Computed maximum gap near the Fermi level, maximum shift of a host atom, outward shift of the neighbours and defect formation energy, point defects in crystals that contain silicon

The table lists maximum gap near the Fermi level, maximum shift of a host atom, outward shift of the neighbours and defect formation energy for 6 point defects in crystals that contain silicon, calculated with PBE in GPAW.

| crystal | crystal structure | defect | max. gap near the Fermi level (eV) | max. shift of a host atom (Å) | mean outward shift of neighbours (Å) | defect formation energy (eV) |
|---|---|---|---|---|---|---|
| Ge2SiN4 | R3m | N vacancy (site 3 of 4), cell of 27 atoms | 1.021 | 0.168 | -0.007 | 2.14 |
| SiGe | Imm2 | Ge-on-Si antisite, −1.2% biaxial strain in the (110) plane, cell of 32 atoms | 0.445 | 0.044 | 0.043 | -0.09 |
| SiC | P6_3mc | Si vacancy (site 1 of 3), cell of 47 atoms | 0.534 | 0.313 | 0.261 | 6.27 |
| GeSiC2 | P-4m2 | Ge-on-Si antisite, cell of 32 atoms | 1.530 | 0.076 | 0.076 | 1.26 |
| VCoSi | half-Heusler | Co-on-V antisite, cell of 24 atoms | 0.232 | 0.015 | -0.015 | 2.30 |
| Si3Ge7 | R3m | Ge-on-Si antisite (site 2 of 3), cell of 30 atoms | 0.353 | 0.045 | 0.044 | -0.10 |

Where the maximum shift of a host atom is larger, the maximum gap near the Fermi level is larger in most cases. The Si vacancy in SiC and the Ge-on-Si antisite in GeSiC2 run against this: the Si vacancy in SiC has the larger maximum shift of a host atom (0.313 Å against 0.076 Å), yet its maximum gap near the Fermi level is smaller, 0.534 eV against 1.530 eV. Defect energies are for neutral defects, with atoms exchanged with the pure elements.